For 8 elemental crystals, the density of states near the Fermi level and Fermi velocity were computed with PBEsol. The program used was CP2K 2026.2. The table summarises the results. Before these calculations were made, the structures were relaxed with r2SCAN.

| crystal | DOS within 0.2 eV of the Fermi level (states/eV per atom) | mean Fermi velocity (×10⁵ m/s) |
|---|---|---|
| V (Fddd) | 1.3 | 4.0 |
| Mo (Fddd) | 0.7 | 5.2 |
| Cd (I4/mmm) | 0.3 | 14.4 |
| V (bcc) | 1.8 | 4.0 |
| Nb (Fddd) | 1.1 | 5.8 |
| Ti (Fddd) | 2.1 | 2.4 |
| Cu (fcc) | 0.3 | 11.1 |
| Ru (hcp) | 0.8 | 6.6 |

Among these crystals, the Fermi velocity is highest for Cd and lowest for Ti, with values of 14.4 ×10⁵ m/s and 2.4 ×10⁵ m/s respectively. Broadly speaking, the density of states near the Fermi level decreases as the Fermi velocity increases in this set, so that a higher Fermi velocity generally means a lower density of states near the Fermi level. The trend does not hold for Nb and Mo. Although the Fermi velocity of Nb is higher (5.8 ×10⁵ m/s compared with 5.2 ×10⁵ m/s), its density of states near the Fermi level of 1.1 states/eV per atom is higher than the 0.7 states/eV per atom of Mo.